# Volume per atom and effective electron mass of crystals that contain chlorine

To get a feel for how such data can be read, we start from a table of 6 crystals that contain chlorine. Their volume per atom and effective electron mass were calculated with revPBE+D3(BJ) in CP2K. The mean atomic mass in the table is not a result of the calculations. It follows directly from the chemical formula.

| crystal | mean atomic mass (u) | volume per atom (Å³) | electron mass (mₑ) |
|---|---|---|---|
| Cs2LiInCl6 (P4/mmm) | 60.03 | 29.4 | 0.63 |
| Cs2Li2BrCl3 (P-4m2) | 58.24 | 30.2 | 0.41 |
| CsLiBrCl (P4/nmm) | 63.80 | 31.6 | 0.40 |
| Cs2Li2Br3Cl (P4mm) | 69.36 | 32.7 | 0.38 |
| CdCl2 (R-3m) | 61.10 | 24.6 | 0.37 |
| Rb2SnPbCl6 (P4/mmm) | 70.95 | 35.4 | 0.23 |

If we sort the table by effective electron mass, Cs2LiInCl6 comes out on top with 0.63 mₑ, and Rb2SnPbCl6 sits at the bottom with 0.23 mₑ. The effective electron mass and the mean atomic mass generally move in opposite directions here: where the effective electron mass is larger, the mean atomic mass is usually lower. An exception can be found in Cs2LiInCl6 and Cs2Li2BrCl3. With 0.63 mₑ, Cs2LiInCl6 has a larger effective electron mass than Cs2Li2BrCl3 with 0.41 mₑ, yet its mean atomic mass (60.03 u) is higher than the mean atomic mass of Cs2Li2BrCl3 (58.24 u).